# Distance to the site's neighbours and density of states near the Fermi level of point defects in crystals that contain copper

This brief covers 9 point defects in crystals that contain copper. For each, it gives distance to the site's neighbours and density of states near the Fermi level. The values come from PBE calculations run in CP2K 2026.2.

| crystal | crystal structure | defect | mean distance to neighbours (Å) | DOS within 0.4 eV of the Fermi level (states/eV per atom) |
|---|---|---|---|---|
| AlCuRu2 | Pmn2_1 | 25% Ge | 2.69 | 1.0 |
| Ti2CuS4 | spinel | Ga-doped, cell of 28 atoms | 2.31 | 0.6 |
| CuTe | – | 25% Cl, sheet | 2.45 | 0.6 |
| Al6Cu2Ru | Cmmm | 8.33% Pb | 2.70 | 0.5 |
| Cu2SeO | P-4m2 | 25% F | 2.13 | 0.4 |
| CuAuSn2 | P3m1 | 11.1% Li | 2.84 | 0.4 |
| CoCuSi4 | R-3m | Ge-doped, +4.5% biaxial strain in the (0001) plane, cell of 24 atoms | 2.66 | 0.3 |
| Al2Cu | P-3m1 | Sn-doped, cell of 27 atoms | 2.92 | 0.3 |
| SrCaCu2O4 | I4/mmm | 25% Au | 2.07 | 0.2 |

No clear trend links the density of states near the Fermi level to the distance to the site's neighbours here.